The table lists the minimum direct gaps of 12 crystals with the rock-salt structure, calculated with r2SCAN in GPAW 26.7.0. The crystal structures had been relaxed with PBEsol before these calculations. The column of mean atomic mass is determined by the formula, not by the calculations.

\begin{tabular}{lrr}
\hline
crystal & mean atomic mass (u) & minimum direct gap (eV) \\
\hline
PbTe & 167.4 & 0.9 \\
PbSe & 143.1 & 0.5 \\
CsI & 129.9 & 4.6 \\
PbS & 119.6 & 0.5 \\
TlF & 111.7 & 2.2 \\
NaI & 74.9 & 4.5 \\
MgSe & 51.6 & 3.5 \\
YN & 51.5 & 0.9 \\
NaBr & 51.4 & 5.0 \\
NaCl & 29.2 & 6.0 \\
NaF & 21.0 & 7.1 \\
MgO & 20.2 & 5.7 \\
\hline
\end{tabular}

Along the series NaF 7.1 eV, NaCl 6.0 eV, NaBr 5.0 eV, NaI 4.5 eV, each step down the group lowers the minimum direct gap. Where the mean atomic mass is higher, the minimum direct gap is usually smaller. The trend does not hold for CsI and YN. Although the mean atomic mass of CsI is higher (129.9 u compared with 51.5 u), its minimum direct gap is larger, at 4.6 eV against 0.9 eV.